We calculated the band gap, volume per atom and density of 11 crystals that contain hydrogen with PBEsol, using the unnamed plane-wave code. The table collects the results. The mean atomic mass is not a calculated result. It follows from the formula.

```
crystal         structure  band gap (eV)  mean atomic mass (u)  volume per atom (Å³)  density (g/cm³)
HfH2               I4/mmm           0.00                 60.17                   8.5             11.8
LuH2             fluorite           0.00                 59.00                  10.2              9.6
InH             CsCl type           0.00                 57.91                  14.8              6.5
NaHI               P4/nmm           0.00                 50.30                  20.9              4.0
SbH2             fluorite           0.00                 41.26                  11.7              5.8
Zn4HO4               P2/m           0.00                 36.28                  11.0              5.5
NbH2             fluorite           0.00                 31.64                   7.7              6.8
MgAgH3   cubic perovskite           0.18                 27.04                  10.3              4.4
ScHO2              P6_3mc           4.37                 19.49                  10.3              3.2
HCl             rock salt           0.00                 18.23                  11.0              2.8
H7C2SN                 Cc           3.60                  7.01                   9.5              1.2
```

Crystals with a higher density mostly have a higher mean atomic mass too. NaHI and NbH2 are one counterexample. The density of NbH2 (6.8 g/cm³) is higher than that of NaHI (4.0 g/cm³), but the mean atomic mass of NbH2 (31.64 u) is lower than that of NaHI (50.30 u). Heavier atoms would raise the density of NaHI, but they are spread out more, 20.9 Å³ per atom against 7.7 Å³ for NbH2. Since density is mean atomic mass over volume per atom, NaHI ends up the less dense crystal. The density ranges from 1.2 g/cm³ for H7C2SN up to 11.8 g/cm³ for HfH2.